**Computed Poisson's ratio, Young's modulus and bulk modulus for crystals of two elements**

For 7 crystals of two elements, the table gives the Poisson's ratio, Young's modulus and bulk modulus as calculated with HISS in the unnamed code.

| crystal | structure | Poisson's ratio | Young's modulus (GPa) | bulk modulus (GPa) |
|---|---|---|---|---|
| Na3P | ReO3 type | 0.29 | 18.4 | 15 |
| In2Pd | antifluorite | 0.36 | 75.0 | 91 |
| ZnS | wurtzite | 0.30 | 97.0 | 81 |
| NiSi2 | fluorite | 0.35 | 159.8 | 176 |
| TaNb | R-3m | 0.35 | 189.2 | 208 |
| ScCo | CsCl type | 0.20 | 249.9 | 138 |
| Pt3Re | I4/mmm | 0.30 | 424.9 | 346 |

The Young's modulus ranges from 18.4 GPa for Na3P to 424.9 GPa for Pt3Re. The bulk modulus and the Young's modulus follow a common tendency, with a higher bulk modulus generally going with a higher Young's modulus. In2Pd departs from this trend: its bulk modulus is higher than that of ZnS (91 GPa against 81 GPa), yet its Young's modulus is lower (75.0 GPa against 97.0 GPa).